**Computed formation energy and mean nearest-neighbour distance for a set of crystals that contain nickel**

The table lists the formation energy and mean nearest-neighbour distance of 7 crystals that contain nickel, calculated with PBE in SIESTA.

```
crystal,formation energy (eV/atom),mean nearest-neighbour distance (Å)
NiCu4AgSn2 (R3m),0.0729,2.62
AlNiCu2 (F-43m),-0.2967,2.50
NiCuGe2 (Pnnm),-0.0455,2.48
NiPtGe (Pm),-0.2506,2.41
Ni3MoSi2Ge2 (Pm),-0.2152,2.39
Ni3RuSi8 (R-3m),-0.3395,2.37
NiPtSi2 (Pmc2_1),-0.5502,2.35
```

There is a broad tendency for the formation energy and the mean nearest-neighbour distance to rise together, with some exceptions. Compare Ni3MoSi2Ge2 and AlNiCu2: the formation energy is higher for Ni3MoSi2Ge2 (-0.2152 eV/atom as opposed to -0.2967 eV/atom), yet the mean nearest-neighbour distance of Ni3MoSi2Ge2 is smaller, at 2.39 Å against 2.50 Å. Of the crystals listed, NiCu4AgSn2 has the largest mean nearest-neighbour distance (2.62 Å) and NiPtSi2 the smallest (2.35 Å).